The table below lists the density and mean nearest-neighbour distance of 17 crystals that contain nitrogen, calculated with PBEsol in VASP. The column for the mean atomic mass is taken from the formula rather than from the calculations.

| crystal | structure | density (g/cm³) | mean atomic mass (u) | mean nearest-neighbour distance (Å) |
|---|---|---|---|---|
| SiN2O7 | P6_3/m | 2.9 | 17 | 1.40 |
| Al3In2B3N8 | Pm | 4.9 | 28 | 1.73 |
| Ga3AlN4 | R3m | 5.4 | 37 | 1.92 |
| TiSiN | I4_1md | 4.5 | 30 | 1.95 |
| ScAl2InN4 | Imma | 5.5 | 34 | 2.12 |
| Sc2InN3 | Cmcm | 5.0 | 41 | 2.13 |
| MgSnN2 | P-6m2 | 5.5 | 43 | 2.14 |
| Ga4As2PN | I-42m | 5.3 | 59 | 2.16 |
| BaSrTa2N2O4 | I-42m | 8.4 | 68 | 2.17 |
| In8AsN7 | R3 | 7.3 | 68 | 2.18 |
| YGa3N4 | Pm-3m | 6.6 | 44 | 2.23 |
| Hf3N2 | R-3m | 13.8 | 113 | 2.25 |
| YSc3InN5 | Cmcm | 5.6 | 41 | 2.25 |
| Y2Sc5N7 | R-3m | 4.9 | 36 | 2.28 |
| Y2InN3 | Immm | 6.7 | 56 | 2.38 |
| Y2PN | R-3m | 5.2 | 56 | 2.56 |
| BaCa2BiN | P4/mmm | 5.5 | 88 | 2.73 |

As a rule, the mean atomic mass and the density go up together here, though not in every case. Ga4As2PN does not fit this tendency. Its mean atomic mass is higher than that of YSc3InN5 (59 u against 41 u), yet its density is lower (5.3 g/cm³ against 5.6 g/cm³). Although the atoms in Ga4As2PN weigh more on average than those in YSc3InN5, Ga4As2PN has the lower density. Each atom in Ga4As2PN occupies 18.7 Å³, compared with 12.2 Å³ in YSc3InN5, and because density is mean atomic mass divided by volume per atom, the larger volume decides the matter. Likewise, Y2PN does not follow the pattern relative to ScAl2InN4. Its mean atomic mass is higher (56 u, compared with 34 u for ScAl2InN4), and yet its density of 5.2 g/cm³ is lower than the value of 5.5 g/cm³ for ScAl2InN4. Y2PN is the less dense of the two even though its atoms are heavier. The reason is that they take up more room: 17.8 Å³ per atom against 10.2 Å³ for ScAl2InN4. Since density is mean atomic mass over volume per atom, the extra volume more than offsets the extra mass.